Crystals of four elements and their band gap and effective electron mass

For 12 crystals of four elements, the band gap and effective electron mass given below were obtained from PBE+D3(BJ) calculations carried out in VASP.

| crystal | structure | band gap (eV) | electron mass (mₑ) |
|---|---|---|---|
| Al2SbPO8 | P222 | 2.8 | 0.705 |
| Bi4BrCl3O4 | Amm2 | 2.5 | 0.388 |
| ZnCdP2S6 | C2 | 2.0 | 0.288 |
| SrLi4Se2F2 | P4/mmm | 1.6 | 0.529 |
| BiSbS2I2 | Pmn2_1 | 1.6 | 0.334 |
| YInSe2S | R3m | 1.3 | 0.606 |
| Sb2AsPS6 | Cm | 1.2 | 0.565 |
| SbI3Cl7F | P1 | 1.2 | 2.016 |
| NaBiAsBr | R3m | 0.8 | 0.310 |
| Zr2Hf2SnS10 | P-3m1 | 0.8 | 0.600 |
| Mo4Te3Se2S3 | Pm | 0.6 | 0.543 |
| Bi2Sb2TeS5 | Cm | 0.3 | 0.605 |

Band gap and effective electron mass do not appear to be related in any clear way here. SbI3Cl7F and ZnCdP2S6 mark the two ends of the effective electron mass range, at 2.016 mₑ and 0.288 mₑ respectively.